### Films that contain nickel and their calculated density of states near the Fermi level and work function

Using SIESTA at the RPBE level, the density of states near the Fermi level and work function were computed for 19 films that contain nickel, and the table below reports them. These calculations start from structures relaxed in a preceding step with PBEsol.

```
crystal         crystal structure                    film  DOS within 0.2 eV of the Fermi level (states/eV per atom)  work function (eV)
CoNi2Si6(001)                Immm                  22.6 Å                                                       0.16                 4.6
NiSi2(111)               fluorite                  12.4 Å                                                       0.30                 4.4
NiSi(001)                    Pnma                   8.3 Å                                                       0.44                 4.2
NiPtSiGe(100)              Pmn2_1                   5.2 Å                                                       0.46                 4.2
NiGe(001)                    Pnma                  11.5 Å                                                       0.46                 4.1
FeNiB2(110)                  Amm2                   6.2 Å                                                       0.49                 5.1
NiRuSi2(110)               P4/mmm                   6.2 Å                                                       0.52                 4.5
Al4Ni3(001)                  C2/m                  13.5 Å                                                       0.53                 4.0
NiIrSi2(110)                 Pmm2                   4.5 Å                                                       0.55                 4.8
CoNiSi2(010)               Pmn2_1                  15.5 Å                                                       0.56                 4.6
HfCoNiSi2(100)              I-4m2                   3.7 Å                                                       0.58                 4.1
SrNi2As2(101)              I4/mmm                   7.6 Å                                                       0.60                 4.1
Ni2AsP(010)                  C2/m                   5.2 Å                                                       0.67                 4.5
FeNi(101)                  P4/mmm                   6.1 Å                                                       0.87                 4.6
Ni3Si(111)             Cu3Au type                  10.0 Å                                                       0.96                 4.7
GaNi6Ge(111)                    –  8 Å, Ge at the surface                                                       1.00                 4.3
NiCu(11-20)                  R-3m                   4.9 Å                                                       1.19                 3.9
Ni3Sn(0001)              P6_3/mmc                   4.2 Å                                                       1.42                 4.3
NiRu(110)                  P4/mmm                  10.9 Å                                                       1.49                 4.5
```

Among all entries, NiRu(110) shows the highest density of states near the Fermi level and CoNi2Si6(001) the lowest density of states near the Fermi level, with values of 1.49 states/eV per atom and 0.16 states/eV per atom respectively. In this table, work function and density of states near the Fermi level show no clear relation to each other.